Comparison of point defects in crystals that contain nitrogen by gap between filled and empty levels and maximum atomic spin moment

Listed are 10 point defects in crystals that contain nitrogen together with their gap between filled and empty levels and maximum atomic spin moment. The numbers come from calculations with TPSS, run in VASP. Structures were relaxed with PBEsol first, and the properties were then calculated on those fixed structures with a different method.

```
crystal	crystal structure	defect	gap between filled and empty levels (eV)	max. spin moment of an atom (μB)
SiGeSnN4	Cc	In-doped, cell of 28 atoms	0.000	0.141
GaAlN2	Cm	Ga vacancy (site 2 of 3), cell of 23 atoms	0.125	0.514
AlBN2	P3m1	Fe-doped, −1.6% biaxial strain in the (0001) plane, cell of 36 atoms	0.839	3.485
Sn3N4	Fd-3m	In-doped, cell of 28 atoms	0.000	0.095
AlB3N4	Amm2	N vacancy (next to 4 B), cell of 47 atoms	0.234	0.239
BN	Cmc2_1	O-doped, +1.6% biaxial strain in the (11-20) plane, cell of 32 atoms	0.438	0.398
Sc2Al3InN6	P31m	Ge-doped, cell of 36 atoms	0.000	0.276
ScGaInN3	Imm2	Sc vacancy, −2.4% biaxial strain in the (001) plane, cell of 29 atoms	0.457	0.509
AlN	rock salt	Sn-doped, cell of 54 atoms	0.059	0.328
InAlN2	I-42d	Hg-doped, cell of 40 atoms	0.000	0.118
```

By and large, the gap between filled and empty levels and the maximum atomic spin moment rise together here: where the gap between filled and empty levels is larger, the maximum atomic spin moment is usually larger too. The N vacancy in AlB3N4 runs against this trend. Its gap between filled and empty levels is larger than that of Sn-doped AlN (0.234 eV against 0.059 eV), yet its maximum atomic spin moment is smaller (0.239 μB against 0.328 μB). For the 3 entries that contain boron, the gap between filled and empty levels averages 0.504 eV. For all other entries the average is 0.092 eV.